The table lists electron affinity and band gap for 19 films that contain oxygen. All values were calculated with revPBE in SIESTA 5.4.2. The structures used here come from an earlier relaxation with PBEsol.

| crystal | crystal structure | film | electron affinity (eV) | band gap (eV) |
|---|---|---|---|---|
| Lu2Si2O7(110) | C2/m | 15.8 Å | 1.928 | 4.416 |
| Sr2HfSnO6(100) | I4/m | 8.5 Å | 2.963 | 2.556 |
| La2MgTiO6(010) | P2_1/c | 8.4 Å | 2.533 | 3.049 |
| TiWO4(100) | Imm2 | 4.0 Å | 3.667 | 0.442 |
| HfO2(100) | P4_2/nmc | 8.9 Å | 1.349 | 3.448 |
| SnO2(001) | rutile | 6.4 Å | 5.707 | 0.794 |
| Si5Se2O8(10-10) | – | 7 Å, Se at the surface | 4.555 | 1.326 |
| CdTiO3(10-11) | R-3 | 4.3 Å | 2.936 | 2.469 |
| Ga2O3(100) | C2/m | 17.9 Å | 4.532 | 2.323 |
| ZrO2(001) | P2_1/c | 5.2 Å | 2.703 | 3.969 |
| MgSiO3(001) | C2/m | 5.5 Å | 3.269 | 2.946 |
| Sc2O3(0001) | R-3c | 9.4 Å | 3.688 | 4.197 |
| TiGe2O6(001) | C2 | 5.8 Å | 4.619 | 2.447 |
| HfSiO4(100) | Pmn2_1 | 7.5 Å | 2.404 | 3.505 |
| ZrZnO3(11-20) | R3c | 5.3 Å | 2.891 | 3.280 |
| BaScIO2(100) | Cmcm | 6.0 Å | 3.037 | 2.551 |
| ZrTiO4(100) | C2/m | 5.1 Å | 3.099 | 2.319 |
| Na2LiN3O6(010) | Imm2 | 10.3 Å | 2.551 | 2.382 |
| Li2TiO3(010) | C2/c | 8.6 Å | 4.027 | 2.175 |

There is a tendency here. A larger band gap mostly means a smaller electron affinity. Compare Sc2O3(0001) with Na2LiN3O6(010). Sc2O3(0001) has the larger band gap: 4.197 eV against 2.382 eV. Its electron affinity is larger, though: 3.688 eV against 2.551 eV. The mean electron affinity is 2.239 eV for the 3 crystals that contain hafnium, and 3.484 eV for the others.